**Ionisation energy, electron affinity and band gap across films that contain carbon**

The table lists ionisation energy, electron affinity and band gap for 7 films that contain carbon, calculated with PBEsol in SIESTA 5.4.2. The crystal structures were relaxed beforehand with r2SCAN.

<table>
<tr><th>crystal</th><th>crystal structure</th><th>film</th><th>ionisation energy (eV)</th><th>electron affinity (eV)</th><th>band gap (eV)</th></tr>
<tr><td>Al2CO(11-20)</td><td>P-6m2</td><td>6.9 Å</td><td>5.211</td><td>2.84</td><td>2.371</td></tr>
<tr><td>LaBC(100)</td><td>I4mm</td><td>8.0 Å</td><td>1.799</td><td>1.22</td><td>0.583</td></tr>
<tr><td>BaMgC2O6(11-20)</td><td>R-3m</td><td>7.5 Å</td><td>6.023</td><td>2.17</td><td>3.858</td></tr>
<tr><td>Si3C(11-20)</td><td>P3m1</td><td>6.7 Å</td><td>4.602</td><td>4.42</td><td>0.182</td></tr>
<tr><td>SnC(110)</td><td>zinc blende</td><td>7.1 Å, H-capped</td><td>4.543</td><td>2.40</td><td>2.148</td></tr>
<tr><td>SiC(11-20)</td><td>wurtzite</td><td>4.6 Å, H-capped</td><td>5.471</td><td>1.92</td><td>3.555</td></tr>
<tr><td>CO2(100)</td><td>P4_12_12</td><td>4.0 Å</td><td>8.036</td><td>3.36</td><td>4.681</td></tr>
</table>

- The band gap and the ionisation energy largely follow each other: a larger band gap usually comes with a higher ionisation energy.
- The trend does not hold for LaBC(100) and Si3C(11-20). With 0.583 eV against 0.182 eV, the band gap of LaBC(100) is larger, while its ionisation energy, 1.799 eV against 4.602 eV, is lower.
- The band gap ranges from 0.182 eV for Si3C(11-20) to 4.681 eV for CO2(100).
- The mean band gap is 3.637 eV for the 3 crystals that contain oxygen and 1.617 eV for the remainder.